## The ionisation energy, minimum direct gap and electron affinity of films with (110) faces

The table lists the ionisation energy, minimum direct gap and electron affinity of 6 films with (110) faces. All values were calculated with PBEsol+D3(BJ) in PySCF. Before these calculations, the structures had been relaxed with PBEsol.

| crystal | crystal structure | film | ionisation energy (eV) | minimum direct gap (eV) | electron affinity (eV) |
|---|---|---|---|---|---|
| CsCl(110) | rock salt | 9.8 Å | 5.396 | 4.2 | 1.185 |
| InP(110) | zinc blende | 4.2 Å | 5.431 | 1.9 | 3.716 |
| CdSe(110) | zinc blende | 8.6 Å | 5.709 | 1.4 | 4.351 |
| AlP(110) | zinc blende | 9.7 Å | 5.928 | 1.2 | 5.016 |
| InAgS2(110) | I-42d | 4.1 Å | 6.139 | 2.1 | 4.154 |
| GeS2(110) | I-42d | 9.8 Å | 6.316 | 1.9 | 4.393 |

In most pairs of crystals, the one with the larger electron affinity also has the higher ionisation energy. CdSe(110) is an exception. Its electron affinity is larger than that of InAgS2(110), 4.351 eV against 4.154 eV. Yet its ionisation energy is lower, 5.709 eV against 6.139 eV. GeS2(110) has the highest ionisation energy in the table, at 6.316 eV. CsCl(110) has the lowest, at 5.396 eV.